Calculated bulk modulus, mean nearest-neighbour distance, entropy at 298 K and longitudinal speed of sound for crystals that contain ruthenium

The table lists 18 crystals that contain ruthenium. For each, it gives the bulk modulus, mean nearest-neighbour distance, entropy at 298 K and longitudinal speed of sound. All values were calculated with PET-OMAD-S in UPET 0.3.1.

| crystal | structure | bulk modulus (GPa) | mean nearest-neighbour distance (Å) | entropy at 298 K (J/(K·mol of atoms)) | longitudinal speed of sound (km/s) |
|---|---|---|---|---|---|
| IrRu | P4/mmm | 344.9 | 2.684 | 31.7 | 6.206 |
| IrRu2 | CdI2 type | 334.7 | 2.646 | 31.2 | 6.340 |
| IrRu3 | Cu3Au type | 329.8 | 2.674 | 30.7 | 6.499 |
| NiRu | P4/mmm | 272.5 | 2.564 | 29.1 | 6.301 |
| RuSi | CsCl type | 249.6 | 2.519 | 25.0 | 6.783 |
| AgRu3 | P4/mmm | 236.8 | 2.643 | 33.0 | 5.709 |
| RuWSi | half-Heusler | 235.4 | 2.495 | 27.6 | 5.418 |
| CuRu | WC type | 226.3 | 2.603 | 33.3 | 5.460 |
| Ga2IrRu | Heusler | 215.8 | 2.598 | 33.2 | 5.052 |
| Al3NiRu2 | P-3m1 | 192.1 | 2.517 | 23.6 | 6.728 |
| Al2NiRu | Heusler | 183.4 | 2.526 | 23.8 | 6.516 |
| Al3CoNiRu | P4mm | 178.4 | 2.493 | 23.6 | 6.689 |
| RuS2 | Pa-3 | 172.5 | 2.242 | 19.3 | 7.247 |
| Al8Ru3Os | Immm | 171.4 | 2.581 | 22.9 | 6.674 |
| Ti2CuRu | P4/mmm | 160.5 | 2.631 | 32.6 | 5.679 |
| Sc3ZrRu4 | Im-3m | 150.8 | 2.751 | 30.8 | 5.306 |
| RuSe2 | Pnnm | 133.7 | 2.437 | 28.5 | 5.442 |
| CaRu2As2 | I4/mmm | 103.3 | 2.576 | 31.6 | 4.915 |

Among these crystals, CuRu has the highest entropy at 298 K. RuS2 has the lowest one. A higher entropy at 298 K mostly goes with a lower longitudinal speed of sound. The link is not strict. IrRu and RuWSi break this trend. IrRu has the higher entropy at 298 K of the two, 31.7 J/(K·mol of atoms) against 27.6 J/(K·mol of atoms). Yet its longitudinal speed of sound is higher: 6.206 km/s against 5.418 km/s.